The table below gives the substitution energy and distance to the site's neighbours of 10 point defects in crystals that contain tungsten, calculated with MACE-MPA-0 in MACE.

```json
[
  {"crystal": "Nb2W2MoS10", "crystal structure": "–", "defect": "Sb-doped, sheet, cell of 30 atoms", "substitution energy (eV)": 2.01, "mean distance to neighbours (Å)": 2.8768},
  {"crystal": "W2MoSe2S4", "crystal structure": "–", "defect": "Sb-doped, sheet, cell of 27 atoms", "substitution energy (eV)": 1.61, "mean distance to neighbours (Å)": 2.8031},
  {"crystal": "W", "crystal structure": "Pm-3n", "defect": "Mn-doped, cell of 32 atoms", "substitution energy (eV)": 0.05, "mean distance to neighbours (Å)": 2.7784},
  {"crystal": "WSi2", "crystal structure": "I4/mmm", "defect": "Cd-doped, cell of 48 atoms", "substitution energy (eV)": 4.63, "mean distance to neighbours (Å)": 2.7187},
  {"crystal": "W4Si7Ge", "crystal structure": "Amm2", "defect": "Zn-doped, cell of 36 atoms", "substitution energy (eV)": 1.22, "mean distance to neighbours (Å)": 2.6563},
  {"crystal": "WTeSe", "crystal structure": "–", "defect": "P-doped, sheet, cell of 36 atoms", "substitution energy (eV)": 0.41, "mean distance to neighbours (Å)": 2.4112},
  {"crystal": "ZrWC2", "crystal structure": "R-3m", "defect": "Hf-doped, cell of 28 atoms", "substitution energy (eV)": -0.24, "mean distance to neighbours (Å)": 2.2890},
  {"crystal": "WB4", "crystal structure": "Immm", "defect": "Mo-doped, +1.5% biaxial strain in the (001) plane, cell of 30 atoms", "substitution energy (eV)": -0.69, "mean distance to neighbours (Å)": 2.2796},
  {"crystal": "W4MoN5", "crystal structure": "P-6m2", "defect": "Ta-doped, cell of 40 atoms", "substitution energy (eV)": -1.55, "mean distance to neighbours (Å)": 2.2086},
  {"crystal": "WSiC2", "crystal structure": "P3m1", "defect": "N-doped, cell of 36 atoms", "substitution energy (eV)": -1.57, "mean distance to neighbours (Å)": 1.9223}
]
```

Crystals with a higher substitution energy tend to have a larger distance to the site's neighbours as well. Compare Cd-doped WSi2 with Sb-doped W2MoSe2S4: the substitution energy is 4.63 eV for Cd-doped WSi2 and 1.61 eV for Sb-doped W2MoSe2S4, so higher for Cd-doped WSi2, whereas the distance to the site's neighbours of Cd-doped WSi2, 2.7187 Å, is smaller than that of Sb-doped W2MoSe2S4, 2.8031 Å. The substitution energy ranges from -1.57 eV for N-doped WSiC2 to 4.63 eV for Cd-doped WSi2. Each defect is neutral. Its energy is given for exchange of atoms with the pure elements.